The table lists the outward shift of the neighbours and maximum shift of a host atom of 16 point defects in crystals that contain arsenic, calculated with PBEsol in the unnamed code.

```
crystal      crystal structure                                                                                    defect  mean outward shift of neighbours (Å)  max. shift of a host atom (Å)
Al3As2P                   Imm2                                       Al vacancy (next to 3 As and 1 P), cell of 53 atoms                                  -0.1                          0.181
RuAs2                     Pnnm                                                       As-on-Ru antisite, cell of 24 atoms                                   0.1                          0.173
In3Sb2As                  Imm2                    As vacancy, +2.25% biaxial strain in the (001) plane, cell of 29 atoms                                  -0.2                          0.494
NbMo3As4                    Pm  As-on-Mo antisite (site 2 of 3), −1% biaxial strain in the (001) plane, cell of 32 atoms                                   0.1                          0.191
CsLuAsBr                 P-6m2                                                              Br vacancy, cell of 31 atoms                                   0.0                          0.101
Hf2AsP                P6_3/mmc                                                        As-on-P antisite, cell of 32 atoms                                   0.1                          0.070
FeAs2                     Pnnm                                                       As-on-Fe antisite, cell of 24 atoms                                   0.2                          0.233
ZrHfSbAs                P6_3mc                                                       Sb-on-As antisite, cell of 32 atoms                                   0.1                          0.158
TaAsP                     C2/m                                                       As-on-Ta antisite, cell of 36 atoms                                   0.1                          0.220
Ga2AsP                      Cm                   P vacancy, −0.75% biaxial strain in the (11-20) plane, cell of 35 atoms                                  -0.2                          0.760
AlGa2InAs4               P-4m2                                                              In vacancy, cell of 63 atoms                                  -0.4                          0.435
AlGa2SbAs2                Imm2                                                              Sb vacancy, cell of 29 atoms                                  -0.5                          0.618
In6SbAs4P                   Cm                                         Sb-on-In antisite (site 4 of 4), cell of 36 atoms                                   0.1                          0.170
Co3Ni3As4P2                 Cm                                         Ni-on-As antisite (site 3 of 4), cell of 24 atoms                                   0.2                          0.680
Ga2SbAs                   Pmm2                                         Ga-on-As antisite (site 2 of 3), cell of 24 atoms                                   0.0                          0.054
OsAs2                     Pnnm                                                       As-on-Os antisite, cell of 24 atoms                                   0.1                          0.167
```

In this table, maximum shift of a host atom and outward shift of the neighbours show no clear relation. Mean maximum shift of a host atom: 0.467 Å for the 4 crystals that contain gallium, 0.237 Å for the rest.